We calculate maximum atomic spin moment and volume per atom for 15 crystals that contain iron with PBE+U, running VASP 6.6.1, and list the results below. Mean atomic mass needs no calculation. The formula fixes it.

```
crystal,max. spin moment of an atom (μB),mean atomic mass (u),volume per atom (Å³)
Li4FeOsO6 (C2),4.22,31,9.29
Li5Mn5Fe2O12 (C2),4.39,26,9.69
Zn3FeCo3O8 (C2/m),4.23,37,10.43
InFeO2 (Fddd),3.70,51,12.75
Fe4B3C3O15 (R3),4.33,21,12.99
FeSbO3 (R3c),4.17,45,13.36
Ba2FeMoO6 (Fm-3m),4.16,52,13.44
KLiFeO2 (Cccm),3.64,27,13.83
Gd2Al3Fe14 (R-3m),7.06,62,13.87
Na4Fe3Ag2O6 (C2/c),3.68,38,13.92
Ga2FeP3O12 (C2),4.30,27,14.01
BaYFe4O7 (P1),4.18,43,14.40
ZrVFeO6 (C2/m),4.28,33,15.56
Rb2FeAgF6 (I4/mmm),4.39,45,17.14
Cs2Fe2As2O7 (Imm2),4.18,49,21.35
```

In this table the maximum atomic spin moment and the mean atomic mass show no clear relation. The maximum atomic spin moment spans from 3.64 μB for KLiFeO2 to 7.06 μB for Gd2Al3Fe14. A close match in maximum atomic spin moment (4.22 μB for Li4FeOsO6, 4.16 μB for Ba2FeMoO6) goes with a clear difference in mean atomic mass (31 u against 52 u).